## Calculated Fermi velocity and density of states near the Fermi level for crystals that contain lead

For 9 crystals that contain lead, the table gives the Fermi velocity and density of states near the Fermi level as calculated with PBEsol in Elk. The mean atomic mass is not a result of the calculations. It follows directly from the formula.

| crystal | mean atomic mass (u) | mean Fermi velocity (×10⁵ m/s) | DOS within 0.2 eV of the Fermi level (states/eV per atom) |
|---|---|---|---|
| LiPb (CsCl type) | 107 | 14.2 | 0.339 |
| Li3Pb (Fm-3m) | 57 | 8.4 | 0.318 |
| GePb (I-4m2) | 140 | 11.9 | 0.497 |
| LaPbBi2 (P4/mmm) | 191 | 6.5 | 0.607 |
| HgPbSeS (Pmm2) | 130 | 6.4 | 0.192 |
| Li2CdPb (Heusler) | 83 | 10.6 | 0.325 |
| GePb (wurtzite) | 140 | 4.2 | 0.164 |
| YPbBi2 (P4/mmm) | 179 | 7.2 | 0.558 |
| LuPd2Pb (Heusler) | 149 | 6.3 | 0.452 |

Looking at the density of states near the Fermi level column, the highest value belongs to LaPbBi2 (0.607 states/eV per atom) and the lowest to GePb (wurtzite) (0.164 states/eV per atom). On the whole, the density of states near the Fermi level is higher where the mean atomic mass is higher. GePb (wurtzite) goes against this tendency. Its mean atomic mass is higher than that of Li2CdPb (140 u against 83 u), yet its density of states near the Fermi level, 0.164 states/eV per atom, is lower than the 0.325 states/eV per atom of Li2CdPb.